**Computed ionisation energy and electron affinity of sheets that contain selenium**

Listed are 11 sheets that contain selenium with their ionisation energy and electron affinity, all calculated with HSE06@PBE as implemented in GPAW 26.7.0. Structures used here come from an earlier relaxation with PBE+D3(BJ).

```
crystal,form,ionisation energy (eV),electron affinity (eV)
Ta2Se5,2 layers,6.5,5.065
GeSnSe2S2,single layer,6.3,5.373
SnSe2,4 layers,6.3,5.154
In4Se3S,2 layers,6.2,4.399
GaIn3Se4,2 layers,6.0,4.254
InSe,"turned 180°, Se over a hollow",6.0,4.397
HgSnSe2,3 layers,5.8,4.608
GaSe,3 layers,5.7,3.702
Ga3Te2Se,2 layers,5.4,3.471
Bi2Te2Se,2 layers,5.2,4.436
MoSe2,5 layers,5.0,3.792
```

Ta2Se5 has the highest ionisation energy in the table (6.5 eV), and MoSe2 has the lowest ionisation energy (5.0 eV). A larger electron affinity generally goes with a higher ionisation energy across these crystals. Bi2Te2Se and GaIn3Se4 go against this tendency: Bi2Te2Se has the larger electron affinity (4.436 eV against 4.254 eV), yet its ionisation energy is lower (5.2 eV against 6.0 eV).